### Data for crystals that contain antimony: density, formation energy and volume per atom

The table below lists the density, formation energy and volume per atom of 15 crystals that contain antimony, as calculated with r2SCAN in the unnamed plane-wave code.

| crystal | density (g/cm³) | formation energy (eV/atom) | volume per atom (Å³) |
|---|---|---|---|
| Ga3SbAsP (P3m1) | 5.07 | -0.344 | 23.9 |
| AlGa3Sb3P (Pmm2) | 4.94 | -0.286 | 26.6 |
| Li8Ag4BiSb3 (P-43m) | 5.97 | -0.475 | 18.5 |
| Zr2TaSbN4 (P-6m2) | 8.48 | -0.964 | 13.2 |
| In2SbAs (R3m) | 5.56 | -0.292 | 31.8 |
| In6SbP5 (P3m1) | 4.91 | -0.313 | 27.2 |
| In5SbAs3P (R3m) | 5.41 | -0.330 | 29.2 |
| NbPb2SbO6 (Pmm2) | 7.25 | -1.641 | 16.6 |
| GeSb2Te2Se2 (Imm2) | 5.71 | -0.080 | 30.3 |
| RhSb2 (P2_1/c) | 8.65 | -0.502 | 22.2 |
| Li2TaSbO6 (R-3) | 6.55 | -2.382 | 10.5 |
| Al2Ga3SbN6 (P3m1) | 5.43 | -0.642 | 11.9 |
| Bi5SbAs6 (Cm) | 7.63 | 0.063 | 29.3 |
| Al4SbAs3 (Cm) | 3.86 | -0.509 | 24.4 |
| GeSb2Te4 (R-3m) | 6.56 | 0.046 | 29.9 |

Of the crystals listed, Bi5SbAs6 has the highest formation energy, at 0.063 eV/atom, and Li2TaSbO6 the lowest, at -2.382 eV/atom. For most entries, a larger volume per atom is accompanied by a higher formation energy. In2SbAs and Bi5SbAs6 run against this tendency. Although In2SbAs has the larger volume per atom (31.8 Å³, compared with 29.3 Å³ for Bi5SbAs6), its formation energy of -0.292 eV/atom is lower than the 0.063 eV/atom of Bi5SbAs6.